Crystals that contain tellurium: density of states near the Fermi level and density

The table lists the density of states near the Fermi level and density of 11 crystals that contain tellurium, all calculated with r2SCAN+D4 in VASP 6.6.1.

| crystal | structure | DOS within 0.2 eV of the Fermi level (states/eV per atom) | density (g/cm³) |
|---|---|---|---|
| LuTe | rock salt | 0.526 | 9.339 |
| BiTe | R-3m | 0.661 | 8.547 |
| AgInTe2 | R-3m | 0.460 | 7.399 |
| AgInTe2 | P4/mmm | 0.427 | 7.387 |
| CdTe | rock salt | 0.337 | 7.166 |
| GaTe | rock salt | 0.375 | 6.624 |
| In2Te3 | R-3m | 0.227 | 6.534 |
| GaSbTe2Se | R3m | 0.094 | 6.159 |
| TeSe3 | R-3c | 0.464 | 6.147 |
| SiTe2 | CdI2 type | 0.421 | 5.583 |
| Mg2Cd2TeS3 | Pmmm | 0.056 | 4.902 |

At 0.661 states/eV per atom, the density of states near the Fermi level of BiTe is the highest in the table. At the other end stands Mg2Cd2TeS3, whose density of states near the Fermi level of 0.056 states/eV per atom is the lowest. The density and the density of states near the Fermi level largely go together: a higher density usually comes with a higher density of states near the Fermi level. One exception is CdTe, which has a higher density than TeSe3 (7.166 g/cm³ against 6.147 g/cm³) but a lower density of states near the Fermi level (0.337 states/eV per atom against 0.464 states/eV per atom).